Here are Debye temperature, bulk modulus and density for 14 crystals of four elements. The calculations used PET-OMat-S and were carried out in UPET.

```
crystal              elastic Debye temperature (K)  bulk modulus (GPa)  density (g/cm³)
Li2Ga2Te3Se (Fmm2)                             200               30.32             4.47
Ga4TeSeS2 (Pm)                                 196               30.74             4.21
AlGa2In3Te6 (Cm)                               182               37.43             6.15
In2Cu2TeS3 (C2)                                247               57.34             5.06
LiZnPO4 (I-4)                                  425               62.47             3.23
Li12ReMoN8 (P-4m2)                             661               78.18             3.64
NaLiTi2O4 (C2/m)                               645              111.80             3.88
VMoSi3Ge (Amm2)                                637              171.52             6.13
NbNiWSi6 (I4mm)                                477              176.02             6.80
FeCoNiPd (Pmmm)                                427              179.35             9.45
ScNbRu2Si2 (Pmn2_1)                            438              186.21             7.07
TiNbWC2 (R3m)                                  529              231.37             9.43
Ti2NbCN2 (P3m1)                                750              264.81             6.15
Nb2CrMoN2 (P4mm)                               585              273.05             8.34
```

Where the density is higher, the bulk modulus is usually higher too. Li2Ga2Te3Se and LiZnPO4 are one exception to this. The density of Li2Ga2Te3Se is higher (4.47 g/cm³ against 3.23 g/cm³). Its bulk modulus is lower (30.32 GPa against 62.47 GPa).

The bulk modulus ranges from 30.32 GPa for Li2Ga2Te3Se to 273.05 GPa for Nb2CrMoN2. AlGa2In3Te6 and VMoSi3Ge have nearly the same density, 6.15 g/cm³ and 6.13 g/cm³. Their bulk moduli differ clearly, at 37.43 GPa and 171.52 GPa. The mean bulk modulus is 226.29 GPa for the 5 crystals that contain niobium. For the remaining crystals it is 84.35 GPa.